## Data set of films with (11-20) faces with mean nearest-neighbour distance, work function and density of states near the Fermi level

Each row holds one of 9 films with (11-20) faces, together with its mean nearest-neighbour distance, work function and density of states near the Fermi level. The values come from PBEsol calculations run in Quantum ESPRESSO 7.5.

| crystal | crystal structure | film | mean nearest-neighbour distance (Å) | work function (eV) | DOS within 0.2 eV of the Fermi level (states/eV per atom) |
|---|---|---|---|---|---|
| WMo3N4(11-20) | P-6m2 | 4.3 Å | 2.05 | 4.16 | 0.481 |
| CoNi(11-20) | WC type | 7.4 Å | 2.37 | 4.54 | 1.361 |
| WP(11-20) | – | 10 Å, P at the surface | 2.42 | 4.80 | 0.721 |
| Ta2GaC(11-20) | P6_3/mmc | 7.7 Å | 2.27 | 3.95 | 0.616 |
| FeNi(11-20) | R-3m | 7.4 Å | 2.39 | 4.33 | 1.022 |
| SrHfB2C2(11-20) | P-3m1 | 5.9 Å | 1.95 | 2.57 | 0.382 |
| Nb4C3(11-20) | R3m | 4.7 Å | 2.06 | 3.81 | 0.666 |
| Y(11-20) | hcp | 7.2 Å | 3.39 | 2.99 | 1.863 |
| PdS(11-20) | NiAs type | 10.8 Å | 2.44 | 5.19 | 0.515 |

At the top end of the mean nearest-neighbour distance range stands Y(11-20) with 3.39 Å. The bottom end is SrHfB2C2(11-20) with 1.95 Å. Sorting by density of states near the Fermi level brings out a trend: the mean nearest-neighbour distance is mostly larger where the density of states near the Fermi level is higher, even if not in every case. Against this tendency, CoNi(11-20) has a higher density of states near the Fermi level than PdS(11-20) (1.361 states/eV per atom against 0.515 states/eV per atom) but a smaller mean nearest-neighbour distance (2.37 Å against 2.44 Å).